## Computed ionisation energy, electron affinity, band gap and mean nearest-neighbour distance of films that contain oxygen

Calculations with Quantum ESPRESSO 7.5 at the PBEsol level supply the ionisation energy, electron affinity, band gap and mean nearest-neighbour distance of the 10 films that contain oxygen assembled in the table.

```
crystal        crystal structure    film  ionisation energy (eV)  electron affinity (eV)  band gap (eV)  mean nearest-neighbour distance (Å)
TaRhO4(110)               I4_1md   7.1 Å                     6.6                     6.3          0.306                               1.9187
Bi2SeO2(101)              I4/mmm   7.4 Å                     4.8                     3.1          1.688                               2.3201
CdO(110)             zinc blende   9.0 Å                     5.7                     5.2          0.485                               2.1406
Al2Ge2O7(001)               C2/c   4.6 Å                     6.6                     3.3          3.309                               1.7032
ZrTiO4(001)                 C2/m  12.9 Å                     8.3                     5.2          3.046                               1.8960
MgO(001)               rock salt   8.4 Å                     5.3                     1.7          3.614                               2.0994
GaAuO3(010)                   Cc   6.3 Å                     6.5                     5.0          1.527                               1.8826
KLaTiO4(100)              P4/nmm   5.7 Å                     4.3                     1.9          2.376                               2.0853
LaYV2O8(100)               I-4m2   3.6 Å                     6.9                     3.5          3.340                               1.8077
Ba2YNbO6(110)              Fm-3m   8.9 Å                     5.4                     3.0          2.360                               2.1455
```

On the whole, the ionisation energy and the mean nearest-neighbour distance move in opposite directions: where the ionisation energy is higher, the mean nearest-neighbour distance is usually smaller. A counterexample is provided by Ba2YNbO6(110), whose ionisation energy is higher than that of KLaTiO4(100) (5.4 eV against 4.3 eV) while its mean nearest-neighbour distance is larger (2.1455 Å against 2.0853 Å).